# Calculated densities of states near the Fermi level of crystals that contain rhodium

For 8 crystals that contain rhodium, the densities of states near the Fermi level were calculated with TPSS using VASP 6.6.1, and the results are collected in the following table. The crystal structures had been relaxed beforehand with PBEsol. Derived from the formula alone, the mean atomic mass is not a calculated result.

| crystal | structure | mean atomic mass (u) | DOS within 0.2 eV of the Fermi level (states/eV per atom) |
|---|---|---|---|
| NiCu2Rh2 | Immm | 78.32 | 1.3 |
| CoRh | WC type | 80.92 | 1.1 |
| Co2RhIr | Cm | 103.25 | 1.4 |
| RhMoS2O2 | Cmmm | 49.16 | 0.5 |
| TiNbRh4 | F-43m | 92.07 | 1.4 |
| CaRh2P2 | I4/mmm | 61.57 | 0.6 |
| RhRu5 | P-6m2 | 101.38 | 0.9 |
| CrRhS2O2 | Cmmm | 41.84 | 0.5 |

In most cases, a crystal with a higher density of states near the Fermi level also has a higher mean atomic mass. Against this trend, NiCu2Rh2 has a higher density of states near the Fermi level than RhRu5 (1.3 states/eV per atom and 0.9 states/eV per atom), but a mean atomic mass that is lower, 78.32 u as opposed to 101.38 u.